Calculations with MACE-MPA-0, performed in MACE 0.3.16, provide the elastic constant C44, elastic constant C11 and lattice parameter a of the 14 crystals of the Cu3Au type that contain iron shown below.

| crystal | C44 (GPa) | C11 (GPa) | a (Å) |
|---|---|---|---|
| NbFe3 | 78.12 | 109.0 | 3.6932 |
| GaFe3 | 96.29 | 161.7 | 3.6604 |
| Fe3As | 76.46 | 141.0 | 3.6493 |
| Fe3Pt | 90.75 | 191.5 | 3.7407 |
| Fe3Mo | 116.42 | 206.1 | 3.5943 |
| TaFe3 | 100.23 | 127.2 | 3.6941 |
| Fe3Ge | 110.34 | 205.8 | 3.6545 |
| Fe3Au | 90.89 | 207.2 | 3.7817 |
| VFe3 | 106.88 | 86.5 | 3.5427 |
| Fe3Pd | 78.61 | 156.9 | 3.7319 |
| Al3Fe | 62.19 | 182.5 | 3.8236 |
| AlFe3 | 122.66 | 172.8 | 3.6187 |
| Fe3Si | 138.16 | 189.5 | 3.5573 |
| FeCo3 | 101.84 | 164.2 | 3.5629 |

Across the table, the elastic constant C44 is usually lower where the lattice parameter a is larger. The tendency does not hold for TaFe3 and Fe3As: TaFe3 has the larger lattice parameter a of the two, 3.6941 Å against 3.6493 Å, but its elastic constant C44, 100.23 GPa, is higher than that of Fe3As, 76.46 GPa. Similarly, Fe3Au has a larger lattice parameter a than NbFe3 (3.7817 Å and 3.6932 Å, respectively), whereas its elastic constant C44 is higher, at 90.89 GPa against 78.12 GPa for NbFe3.